### Calculated maximum atomic spin moments of crystals that contain manganese

This page collects calculated maximum atomic spin moments for 10 crystals that contain manganese. The calculations were carried out in VASP 6.6.1 at the r2SCAN level. The crystal structures had been relaxed with rev-vdW-DF2 before these calculations. The mean atomic mass is not a calculated result but follows from the formula.

```
crystal    structure  mean atomic mass (u)  max. spin moment of an atom (μB)
Mn2TeSe         P4mm                  79.1                             2.523
MnFeSe2        P-4m2                  67.2                             2.694
MnGeO3           R-3                  35.1                             2.825
MnSnN2          P3m1                  50.4                             2.980
MnPbCl6           R3                  59.4                             3.035
MnBiSe3         C2/m                 100.2                             3.288
MnSbO3          P4mm                  44.9                             3.516
MnBi2Te4        R-3m                 140.5                             4.364
Mn2Sb2Te5      P-3m1                 110.2                             4.386
MnCl2           R-3m                  41.9                             4.515
```

The maximum atomic spin moment of MnCl2, 4.515 μB, is the largest value in the table. At the other end, 2.523 μB is obtained for Mn2TeSe. The maximum atomic spin moment cannot be told from the mean atomic mass here, since no clear relation between the two is found. Averaged over the 3 crystals that contain selenium, the maximum atomic spin moment is 2.835 μB. For the remaining crystals, the average is 3.660 μB.